# Maximum shift of a host atom, density of states near the Fermi level and outward shift of the neighbours in point defects in crystals that contain nitrogen

Using VASP 6.6.1 and r2SCAN, I worked out the maximum shift of a host atom, density of states near the Fermi level and outward shift of the neighbours of 9 point defects in crystals that contain nitrogen. The results are gathered in the table.

| crystal | crystal structure | defect | max. shift of a host atom (Å) | DOS within 0.4 eV of the Fermi level (states/eV per atom) | mean outward shift of neighbours (Å) |
|---|---|---|---|---|---|
| Zr2Hf2CN3 | R-3m | N-on-C antisite, cell of 32 atoms | 0.03 | 0.284 | 0.01 |
| HfTi2N3 | I4/mmm | Ti-on-Hf antisite, cell of 30 atoms | 0.04 | 0.394 | −0.02 |
| Nb2VN3 | R32 | V-on-Nb antisite, cell of 24 atoms | 0.04 | 0.176 | −0.04 |
| Hf4CN3 | Pm-3m | Hf vacancy (next to 2 C and 4 N), cell of 31 atoms | 0.08 | 0.213 | 0.08 |
| ZrTiNO | R3m | Ti-on-Zr antisite, cell of 28 atoms | 0.09 | 0.406 | −0.07 |
| HfTi2CN2 | P3m1 | C vacancy, cell of 23 atoms | 0.09 | 0.354 | 0.06 |
| ZrHf3C2N2 | I4/mmm | Zr vacancy, cell of 31 atoms | 0.09 | 0.169 | 0.09 |
| YSc5N6 | P-3m1 | N vacancy (site 3 of 3), cell of 35 atoms | 0.11 | 0.098 | 0.11 |
| Ti3AlN4 | P-43m | Ti-on-Al antisite, cell of 32 atoms | 0.12 | 0.444 | 0.12 |

- The largest outward shift of the neighbours in the table belongs to the Ti-on-Al antisite in Ti3AlN4, at 0.12 Å, and the smallest to the Ti-on-Zr antisite in ZrTiNO, at −0.07 Å.
- I see a general tendency for the outward shift of the neighbours to be larger when the maximum shift of a host atom is larger. It is a tendency, not a law.
- The Ti-on-Zr antisite in ZrTiNO and the N-on-C antisite in Zr2Hf2CN3 break the pattern. With 0.09 Å, the Ti-on-Zr antisite in ZrTiNO has the larger maximum shift of a host atom (against 0.03 Å for the N-on-C antisite in Zr2Hf2CN3), while its outward shift of the neighbours of −0.07 Å is smaller than the 0.01 Å of the N-on-C antisite in Zr2Hf2CN3.